What follows is a table of 11 point defects in crystals that contain selenium. The change in volume per atom and distance to the site's neighbours in it were calculated at the PBE level with VASP.

| crystal | crystal structure | defect | change in volume (%) | mean distance to neighbours (Å) |
|---|---|---|---|---|
| HgCdSe2 | P-4m2 | 12.5% Al, +0.5% biaxial strain in the (001) plane | -0.668 | 2.46 |
| Na2Se | antifluorite | Cd-doped, cell of 48 atoms | 0.499 | 2.97 |
| Ba2CuSeO2 | P4/mmm | P-doped, cell of 24 atoms | 4.144 | 2.15 |
| Ag4SeS | Amm2 | As-doped, cell of 24 atoms | 1.725 | 2.57 |
| Sn4PbSe5 | I4/mmm | 4% As | -0.161 | 2.95 |
| Ge2SnTe2Se | P3m1 | Br-doped, cell of 24 atoms | 1.819 | 3.15 |
| Sr2SeS | P4/nmm | 25% Sb | 3.175 | 3.21 |
| SnPb4SeS4 | R3m | 25% Sb | -1.679 | 2.89 |
| NaMo3Se3 | P6_3/m | Sr-doped, cell of 28 atoms | -0.470 | 3.42 |
| YSe | rock salt | 25% P | -1.549 | 2.87 |
| Zn2InCuSe4 | I-42m | Hg-doped, cell of 32 atoms | 3.432 | 2.70 |

Distance to the site's neighbours and change in volume per atom don't seem to be connected in any obvious way here. Of all the entries, SnPb4SeS4 with 25% Sb has the smallest change in volume per atom (-1.679 %), while P-doped Ba2CuSeO2 has the largest (4.144 %).